### Results on bulk modulus, shear modulus and mean nearest-neighbour distance for crystals that contain silver

Calculations with MACE-MPA-0 in MACE have now been completed for 12 crystals that contain silver, and the table presents the resulting bulk modulus, shear modulus and mean nearest-neighbour distance.

```
crystal             bulk modulus (GPa)  shear modulus (GPa)  mean nearest-neighbour distance (Å)
Al3CoAg (P3m1)                   121.9                63.88                               2.4815
Co2AgIr (Pmm2)                   148.6                62.15                               2.5529
CoCuAg (P3m1)                    122.5                43.46                               2.5807
CoAg3 (P-6m2)                     99.8                32.92                               2.7817
Al2CuAg (P3m1)                    90.5                27.94                               2.6516
TmInAg2 (Heusler)                 76.8                27.45                               3.0089
Al6Ag (C2/m)                      83.0                20.47                               2.8193
CoAgSn8 (C222)                    51.5                15.21                               2.7186
Cu3AgAu2Sn2 (Amm2)                85.7                14.58                               2.7962
Ag3Au3Sn2 (P-6m2)                 74.6                11.81                               2.9854
Rb3K3Ag2O2 (P4mm)                 13.4                10.33                               2.9281
NaAg4Br5 (C2/m)                   34.4                 8.79                               2.9287
```

On the whole, mean nearest-neighbour distance and shear modulus move in opposite directions across the table, although individual crystals depart from this. One departure from the trend concerns TmInAg2 and Cu3AgAu2Sn2. With a mean nearest-neighbour distance of 3.0089 Å, TmInAg2 lies above Cu3AgAu2Sn2 at 2.7962 Å, but its shear modulus, 27.45 GPa, is higher than that of Cu3AgAu2Sn2, 14.58 GPa. The values of mean nearest-neighbour distance are bounded by those of TmInAg2 and Al3CoAg, at 3.0089 Å and 2.4815 Å respectively.